Calculated volume per atom and density of crystals that contain nitrogen

For 11 crystals that contain nitrogen, the table gives volume per atom and density as calculated with PET-OMat-S in UPET 0.3.1. Unlike the other columns, the mean atomic mass comes from the formula, not from the calculations.

```
crystal	mean atomic mass (u)	volume per atom (Å³)	density (g/cm³)
GaIn2N3 (Pm)	57	14.561	6.49
SiGeSnN4 (Pm)	39	13.301	4.91
HfMoCN (Pm)	75	11.919	10.46
ScAl2InN4 (R3m)	34	10.342	5.41
Ga2FeNi5N2 (I4/mmm)	52	10.798	7.95
CaZrPN (R3m)	44	16.951	4.32
Y3AlN4 (P3m1)	44	16.377	4.43
GaGeN2 (P6_3/mmc)	43	12.322	5.74
Co4N (Pm-3m)	50	10.287	8.06
ScMoN3 (P4mm)	37	13.431	4.52
ScGaInN3 (C2/c)	45	11.539	6.51
```

CaZrPN shows the largest volume per atom here (16.951 Å³), Co4N the smallest (10.287 Å³). As a rule, a higher density goes with a smaller volume per atom in this table. Compare HfMoCN with ScAl2InN4: HfMoCN has the higher density, 10.46 g/cm³ against 5.41 g/cm³, and still its volume per atom (11.919 Å³) is larger than that of ScAl2InN4 (10.342 Å³). Comparing mean atomic masses, 75 u for HfMoCN and 34 u for ScAl2InN4, shows why HfMoCN is the denser crystal despite its larger volume per atom. Density is mean atomic mass divided by volume per atom, and here the mass difference wins. The same kind of exception occurs for GaIn2N3 against SiGeSnN4. With 6.49 g/cm³, GaIn2N3 has the higher density of the two (4.91 g/cm³ for SiGeSnN4), while its volume per atom of 14.561 Å³ is larger than the 13.301 Å³ of SiGeSnN4. The mean atomic mass explains it. For GaIn2N3 it is 57 u, for SiGeSnN4 only 39 u. With density given by mean atomic mass over volume per atom, the heavier atoms of GaIn2N3 make it the denser crystal even though each atom takes up more room.